**Crystals of four elements and their calculated densities of states at the Fermi level**

The table below lists the densities of states at the Fermi level of 18 crystals of four elements, as calculated with r2SCAN in VASP 6.6.1. A prior relaxation with PBE provided the crystal structures on which these calculations are based. The mean atomic mass is not a calculated result. It follows directly from the chemical formula.

| crystal | mean atomic mass (u) | DOS at the Fermi level (states/eV per atom) |
|---|---|---|
| Ba2TiRuO6 (P4/mmm) | 52.0 | 0.13 |
| Ca2TiNbO6 (P4/mmm) | 31.7 | 0.21 |
| Sr2TiNbO6 (P4/mmm) | 41.2 | 0.21 |
| Ba2TiNbO6 (P4/mmm) | 51.1 | 0.22 |
| TiNbPb2O6 (P4/mmm) | 65.1 | 0.23 |
| Ba2TiTaO6 (P4/mmm) | 59.9 | 0.24 |
| GaNi2Cu2Ag3 (Pmmm) | 79.7 | 0.28 |
| La2ZnNiS6 (R-3) | 59.4 | 0.33 |
| LaInPtSi2 (Pmm2) | 101.0 | 0.34 |
| Au3PtSn2Bi2 (P3m1) | 180.2 | 0.41 |
| LaFeBiO (P4/nmm) | 104.9 | 0.45 |
| TiMn2BiO6 (R3) | 46.3 | 0.48 |
| ZnSiSbP (R3m) | 61.5 | 0.52 |
| Hf3CoNi2P3 (Amm2) | 89.4 | 0.54 |
| Mn3CoNi2P3 (Amm2) | 48.2 | 0.59 |
| ZnSiBiP (R3m) | 83.4 | 0.63 |
| TiRu2BiO6 (R3) | 55.5 | 1.11 |
| TiFe2BiO6 (R3) | 46.5 | 1.20 |

No clear connection between the density of states at the Fermi level and the mean atomic mass can be seen in these results. Looking at the density of states at the Fermi level column, TiFe2BiO6 stands at the top with 1.20 states/eV per atom, whereas Ba2TiRuO6, at 0.13 states/eV per atom, has the lowest density of states at the Fermi level of the table. The 6 crystals that contain bismuth have a mean density of states at the Fermi level of 0.71 states/eV per atom, while the remaining crystals average 0.32 states/eV per atom.